### Table of maximum zone-centre phonon frequency without LO shift and elastic constant C33 for crystals of space group R3c

The 16 crystals of space group R3c in the table come with their maximum zone-centre phonon frequency without LO shift and elastic constant C33. These are MACE-MPA-0 results from MACE.

\begin{tabular}{lrr}
\hline
crystal & max. phonon at Γ, no LO shift (cm⁻¹) & C33 (GPa) \\
\hline
AlGaO3 & 687.0 & 360.5 \\
AlInC3N6 & 2295.1 & 353.2 \\
ScInC3N6 & 2295.2 & 313.8 \\
CrGaO3 & 695.6 & 283.5 \\
TiAlO3 & 678.2 & 260.8 \\
MgTiO3 & 786.6 & 245.8 \\
InBiC3N6 & 2256.8 & 240.2 \\
CuSnO3 & 582.7 & 238.1 \\
AlInO3 & 649.8 & 231.5 \\
NaNbO3 & 884.0 & 166.0 \\
YGaO3 & 641.5 & 121.2 \\
RuBiO3 & 466.2 & 116.0 \\
TaAgS3 & 416.1 & 90.3 \\
CuGeSe3 & 163.2 & 76.7 \\
LiTaSe3 & 269.9 & 73.7 \\
GaInSe3 & 205.6 & 50.9 \\
\hline
\end{tabular}

AlGaO3 has the highest elastic constant C33 here (360.5 GPa). GaInSe3 has the lowest (50.9 GPa). A higher elastic constant C33 mostly goes with a higher maximum zone-centre phonon frequency without LO shift here. AlGaO3 breaks the pattern when set beside InBiC3N6. Its elastic constant C33 is higher (360.5 GPa against 240.2 GPa). Its maximum zone-centre phonon frequency without LO shift, however, is lower (687.0 cm⁻¹ against 2256.8 cm⁻¹).